**Mean nearest-neighbour distance and minimum direct gap of single layers**

The table lists 7 single layers with their mean nearest-neighbour distance and minimum direct gap. We calculate all values with optB86b-vdW in VASP.

| crystal | mean nearest-neighbour distance (Å) | minimum direct gap (eV) |
|---|---|---|
| SiSeS | 2.3845 | 1.41 |
| SnSe | 2.7238 | 0.89 |
| SnTe | 2.9178 | 0.67 |
| BiSbSe3 | 2.8721 | 1.10 |
| SnS | 2.5808 | 1.40 |
| SnSeS | 2.6454 | 1.34 |
| InSbTeSe2 | 2.8304 | 1.13 |

SiSeS shows the smallest mean nearest-neighbour distance, 2.3845 Å. SnTe shows the largest, 2.9178 Å. The minimum direct gap and the mean nearest-neighbour distance tend to move in opposite directions. A larger minimum direct gap usually goes with a smaller mean nearest-neighbour distance. An exception is BiSbSe3 against SnSe: BiSbSe3 has the larger minimum direct gap of the two (1.10 eV against 0.89 eV), yet its mean nearest-neighbour distance of 2.8721 Å is larger than that of SnSe (2.7238 Å).